Point defects in crystals that contain sulfur: distance to the site's neighbours, substitution energy and change in volume per atom

Values of distance to the site's neighbours, substitution energy and change in volume per atom are given for 18 point defects in crystals that contain sulfur. All were obtained from MACE-MPA-0 calculations performed with MACE.

```
crystal        crystal structure                      defect  mean distance to neighbours (Å)  substitution energy (eV)  change in volume (%)
Cd6SeS5                    P-3m1   P-doped, cell of 36 atoms                             2.71                       1.6                   0.1
Cr2HgS4                   spinel  In-doped, cell of 28 atoms                             2.51                      −0.7                   0.6
Ta5AuS                     F-43m  Te-doped, cell of 28 atoms                             2.69                       3.2                   2.1
In2S3                       R-3c  Bi-doped, cell of 30 atoms                             2.93                       1.8                   3.4
BaTiS4                      C2/c  Zr-doped, cell of 48 atoms                             2.57                      −0.5                   1.3
Pb6Te2SeS3                  P2/m  Sb-doped, cell of 24 atoms                             2.94                       1.0                   0.3
Zn3Hg3Te2Se3S               P31m   B-doped, cell of 36 atoms                             2.22                       2.7                  −2.0
Ba2CuHgS4                 P4/mmm  As-doped, cell of 32 atoms                             2.54                       1.7                   1.0
Pd2Te2SeS                     Pm   P-doped, cell of 24 atoms                             2.47                       0.6                  −1.2
Hf2S                    P6_3/mmc  Te-doped, cell of 24 atoms                             2.79                       2.3                   2.2
ZrSn3S8                     R-3m  Se-doped, cell of 24 atoms                             2.70                       0.1                   1.1
Cu2ZnSnS4                  I-42m  Pb-doped, cell of 32 atoms                             2.76                       1.6                   3.6
Zn5HgSeS5                   P3m1   P-doped, cell of 48 atoms                             2.31                       1.6                   0.4
Co3Sn2S2                    R-3m  Bi-doped, cell of 28 atoms                             2.78                       0.5                   1.1
CdHgS2                       R3m  As-doped, cell of 28 atoms                             2.61                       1.3                   1.1
NaInS2                      R-3m  As-doped, cell of 28 atoms                             2.84                       1.7                   1.4
SnS2                       Fd-3m  Na-doped, cell of 24 atoms                             3.01                       1.0                   5.4
BaSn3S4                       Pm  Al-doped, cell of 32 atoms                             2.22                      −0.5                  −0.1
```

Where the change in volume per atom is larger, the distance to the site's neighbours is mostly larger too. Although Te-doped Ta5AuS has a larger change in volume per atom than Sb-doped Pb6Te2SeS3 (2.1 % and 0.3 %), its distance to the site's neighbours of 2.69 Å is smaller than the 2.94 Å of Sb-doped Pb6Te2SeS3. Zr-doped BaTiS4 and P-doped Cd6SeS5 also run counter to the tendency. Although Zr-doped BaTiS4 has the larger change in volume per atom, at 1.3 % compared with 0.1 %, its distance to the site's neighbours of 2.57 Å is smaller than the 2.71 Å of P-doped Cd6SeS5. The defects considered are neutral. Their energies are given with respect to exchange of atoms with the pure elements.